## A table of distance to the site's neighbours, substitution energy and gap between filled and empty levels for selenium-doped crystals that contain tellurium

Using VASP with PBEsol, we calculated the distance to the site's neighbours, substitution energy and gap between filled and empty levels of 10 selenium-doped crystals that contain tellurium. The results are tabulated here.

```
crystal     crystal structure                             defect  mean distance to neighbours (Å)  substitution energy (eV)  gap between filled and empty levels (eV)
MgZnCdTe3              P6_3mc         Se-doped, cell of 36 atoms                           2.5985                      -0.7                                     0.956
Mg3TeC                  Pm-3m         Se-doped, cell of 40 atoms                           3.1095                      -0.6                                     0.810
As4Te3S3                    –  Se-doped, sheet, cell of 20 atoms                           2.8072                      -0.5                                     0.936
BiSbTe3                     –  Se-doped, sheet, cell of 20 atoms                           2.8396                      -0.2                                     0.757
HgTe              zinc blende         Se-doped, cell of 32 atoms                           2.6937                      -0.1                                     0.000
AgAuTe4                  P2/c         Se-doped, cell of 24 atoms                           2.6234                       0.0                                     0.000
MgZn5Te3S3               P3m1         Se-doped, cell of 36 atoms                           2.5084                       0.1                                     0.451
TiRuTe           half-Heusler         Se-doped, cell of 24 atoms                           2.5705                       0.2                                     0.721
Zn5TeS4                   R3m         Se-doped, cell of 30 atoms                           2.4441                       0.3                                     0.159
GaAgTe2                 I-42d         Se-doped, cell of 32 atoms                           2.8766                       2.2                                     0.000
```

Where the gap between filled and empty levels is larger, the substitution energy is usually lower. An exception is Se-doped TiRuTe, whose gap between filled and empty levels of 0.721 eV exceeds that of Se-doped HgTe (0.000 eV), yet whose substitution energy (0.2 eV) is higher than that of Se-doped HgTe (-0.1 eV). We find the lowest substitution energy for Se-doped MgZnCdTe3, -0.7 eV, and the highest for Se-doped GaAgTe2, 2.2 eV. Only neutral defects are treated, and each energy refers to exchange of atoms with the pure elements.